Computed Young's modulus and Debye temperature for a set of crystals that contain hafnium

This entry collects Young's modulus and Debye temperature for 14 crystals that contain hafnium. The values come from PET-OMat-S calculations carried out in UPET.

```
crystal	structure	Young's modulus (GPa)	elastic Debye temperature (K)
Ba2Mg3ZrHfCo2	Pm	50.9	217.51
Hf2GeSn	R3m	52.5	162.94
HfVO4	Pmc2_1	65.3	296.66
ZrHf	R-3m	90.0	218.56
HfNiIr2Si4	Pm	108.2	267.64
HfTi2SnO8	P2	124.0	406.96
Sc2ZrHf5N2	Amm2	159.6	317.34
Hf8AlGe3	P422	202.2	322.22
HfCoRuSi2	Cmme	214.1	410.68
ZrHf2Sn3N8	C2/m	240.8	478.24
HfCr2N3	I4/mmm	254.1	511.11
BaHfAl2O6	P4/mmm	285.4	596.78
Hf3Ti5N8	P2/m	367.8	616.57
Zr7HfC3N5	Cm	377.9	635.27
```

Crystals with a higher Debye temperature generally have a higher Young's modulus as well, though not without exception. Ba2Mg3ZrHfCo2 does not follow this pattern: its Debye temperature is higher than that of Hf2GeSn (217.51 K against 162.94 K), yet its Young's modulus is lower (50.9 GPa against 52.5 GPa). Among the 5 crystals that contain nitrogen, the Debye temperature averages 511.71 K. Among the remaining crystals it averages 322.22 K. In terms of Debye temperature, Zr7HfC3N5 comes top with 635.27 K and Hf2GeSn bottom with 162.94 K.